For 9 crystals that contain lithium, the table gives the net spin moments per atom. These values come from calculations with LDA, carried out in Quantum ESPRESSO. Before these calculations, the structures had been relaxed with a different method, PBEsol. The mean atomic mass comes straight from the formula and is not an outcome of the calculations.

```
crystal,net moment per atom (μB),mean atomic mass (u)
LiMnCl3 (R-3),1.00,33.65
NaLiMn2Cl6 (R3),1.00,35.25
Li2VSe2 (P-4m2),0.59,44.55
LiMg2Mn3O8 (R3m),0.57,24.88
Li4NiRu3O8 (R-3m),0.34,32.35
Li4Fe3NiO8 (R-3m),0.28,23.87
Li2FeCoO4 (P2/m),0.12,24.08
Li2FeCoO4 (C2/m),0.12,24.08
Li2FeO3 (Cmc2_1),0.00,19.62
```

There is a tendency here: where the mean atomic mass is higher, the net spin moment per atom is mostly larger as well. The tendency does not always hold. For Li2VSe2 the mean atomic mass is 44.55 u, for LiMnCl3 it is 33.65 u. The net spin moment per atom of Li2VSe2 is 0.59 μB, which is smaller than the 1.00 μB of LiMnCl3. Among the crystals, 6 contain oxygen. Their mean net spin moment per atom is 0.24 μB, whereas that of the others is 0.86 μB.